### Computed density of states near the Fermi level and change in volume per atom of point defects in crystals that contain cadmium

The table below lists density of states near the Fermi level and change in volume per atom for 12 point defects in crystals that contain cadmium, all calculated with PBEsol in VASP.

| crystal | crystal structure | defect | DOS within 0.4 eV of the Fermi level (states/eV per atom) | change in volume (%) |
|---|---|---|---|---|
| CdSn2Te2Se | P3m1 | Cl-doped, cell of 24 atoms | 0.22 | 0.7 |
| CdAg | CsCl type | 12.5% Li | 0.25 | -0.8 |
| Cd | hcp | Au-doped, cell of 36 atoms | 0.26 | -1.1 |
| Na5Cd2As3 | I4/mmm | 20% Ba | 0.27 | 11.6 |
| Ca2AlCd2As | P-6 | Ge-doped, cell of 36 atoms | 0.27 | -0.4 |
| Cd3SeS2 | I4/mmm | 25% As | 0.32 | 1.5 |
| LiCd | R-3m | 12.5% In | 0.35 | 1.8 |
| CaCdAu2 | Heusler | Ag-doped, cell of 32 atoms | 0.36 | 0.1 |
| Al5Cd2 | I4/mmm | Li-doped, cell of 35 atoms | 0.37 | -1.3 |
| In3Cd5 | P3m1 | 20% Mg | 0.40 | 0.3 |
| Mg3Zr2Ti2Cd | I4mm | 10% Ta | 0.73 | -0.8 |
| TiZnCdPd | Pmm2 | 12.5% Al | 0.75 | 0.3 |

There is no obvious pattern linking the change in volume per atom to the density of states near the Fermi level in these results.